The table lists 14 sheets that contain selenium with their mean nearest-neighbour distance and band gap. I calculated all values with r2SCAN+D3(BJ) in the unnamed plane-wave code.

| crystal | form | mean nearest-neighbour distance (Å) | band gap (eV) |
|---|---|---|---|
| InSbTe2Se | 3 layers | 2.922 | 0.00 |
| BiSbTeSe2 | turned 180°, Se over Se | 2.895 | 1.04 |
| Sn2Te3Se | single layer | 2.840 | 0.00 |
| ScSbTeSe2 | single layer | 2.806 | 0.86 |
| ZrTaSn2Se8 | single layer | 2.646 | 0.00 |
| ZrHf2Se4S2 | single layer | 2.600 | 1.08 |
| In2Se3 | single layer | 2.595 | 1.69 |
| TiSe2 | single layer | 2.549 | 0.00 |
| Mo5Te2Se8 | single layer | 2.548 | 1.47 |
| AlIn3Se4 | 2 layers | 2.539 | 1.86 |
| Ga3In3TeSe5 | 2 layers | 2.522 | 1.56 |
| GaInSe2 | 3 layers | 2.512 | 1.46 |
| Ga4Se3S | 4 layers | 2.406 | 1.75 |
| Ga4In2SeS5 | 2 layers | 2.389 | 1.97 |

The band gap and the mean nearest-neighbour distance tend to move in opposite directions in this table. Compare BiSbTeSe2 with TiSe2: BiSbTeSe2 has the larger band gap (1.04 eV versus 0.00 eV), but a mean nearest-neighbour distance (2.895 Å) that is larger than that of TiSe2 (2.549 Å). In2Se3 compared with GaInSe2 is a further case. Its band gap is larger (1.69 eV vs. 1.46 eV), and its mean nearest-neighbour distance is nevertheless larger (2.595 Å vs. 2.512 Å). Averaged over the 4 crystals that contain gallium, the band gap is 1.69 eV, against 0.80 eV for the rest.